What follows is a table of density and mean nearest-neighbour distance for 11 crystals that contain nitrogen, computed with VASP at the r2SCAN level. The mean atomic mass listed here follows from the formula and is therefore independent of the calculations.

| crystal | structure | density (g/cm³) | mean nearest-neighbour distance (Å) | mean atomic mass (u) |
|---|---|---|---|---|
| Al2GaN3 | P4/nmm | 5.31 | 2.014 | 27.6 |
| Sc3AlGaN5 | I4mm | 4.74 | 2.127 | 30.2 |
| Sc2Al2InN5 | C2/m | 5.23 | 2.115 | 32.9 |
| YSc2N3 | C2/c | 4.86 | 2.270 | 36.8 |
| Ca3GeN | Pm-3m | 3.10 | 2.600 | 41.4 |
| Nb2CN | P-6m2 | 7.87 | 2.243 | 53.0 |
| ScIn5N6 | R3 | 6.30 | 2.140 | 58.6 |
| Zr2TaC2N | I4/mmm | 9.15 | 2.237 | 66.9 |
| TaNbN2 | P2/m | 11.62 | 2.148 | 75.5 |
| Nb4As3N | C2 | 7.89 | 2.456 | 76.3 |
| WMo3N2 | P-4m2 | 11.51 | 2.096 | 83.3 |

The density ranges from 3.10 g/cm³ for Ca3GeN up to 11.62 g/cm³ for TaNbN2. In general, the density follows the mean atomic mass: where the mean atomic mass is higher, the density is usually higher too. An example that runs the other way is Ca3GeN, whose mean atomic mass of 41.4 u is higher than the 27.6 u of Al2GaN3, while its density, 3.10 g/cm³, is lower than the 5.31 g/cm³ found for Al2GaN3. Although the atoms of Ca3GeN are heavier on average than those of Al2GaN3, Ca3GeN has the lower density. Density is the mean atomic mass divided by the volume per atom, and the volume per atom of Ca3GeN, 22.15 Å³, is larger than the 8.63 Å³ of Al2GaN3, which is enough to explain the result.